## Calculated distance to the site's neighbours and change in volume per atom, point defects in crystals that contain scandium

Here we collect distance to the site's neighbours and change in volume per atom of 18 point defects in crystals that contain scandium, each value calculated with PET-MAD-S 1.6 using UPET.

```
crystal	crystal structure	defect	mean distance to neighbours (Å)	change in volume (%)
Sc2AlN3	I4/mmm	16.7% Se	2.73	35.495
Sc5Al2N7	R-3m	14.3% O	2.26	3.647
ScAlIn2O6	R3	Ge-doped, cell of 40 atoms	1.93	0.457
ScCo3B2	P6/mmm	Ta-doped, cell of 36 atoms	2.81	-0.604
ScAlInAs3	P3m1	16.7% C	2.43	-8.231
ScS	R-3m	Se-doped, +3% biaxial strain in the (111) plane, cell of 32 atoms	2.73	0.571
ScN	rock salt	3.7% O	2.29	-0.026
Sc	fcc	Hf-doped, cell of 27 atoms	3.25	-0.814
Sc2C	CdI2 type	Mg-doped, cell of 27 atoms	2.35	-0.028
Sc5AlN6	P2/m	Zr-doped, cell of 24 atoms	2.24	0.936
ScVC2	R-3m	25% Ti	2.21	-2.343
ScH2	fluorite	12.5% O	2.07	3.130
YSc2N3	C2/c	5.56% C	2.33	0.713
Sc4InN5	R-3m	20% Si	2.83	13.557
ScTe	NiAs type	12.5% S, +1% biaxial strain in the (0001) plane	2.66	-2.341
Sc3GaIn2N6	P3m1	Ti-doped, cell of 36 atoms	2.16	-0.987
Sc7InN8	C2/m	Hf-doped, cell of 48 atoms	2.21	0.222
Sc2AlIn3N6	P3m1	16.7% Hg	2.83	5.554
```

For the distance to the site's neighbours, Hf-doped Sc leads the table with 3.25 Å, and Ge-doped ScAlIn2O6 comes last with 1.93 Å. In this table the distance to the site's neighbours and the change in volume per atom show no clear relation.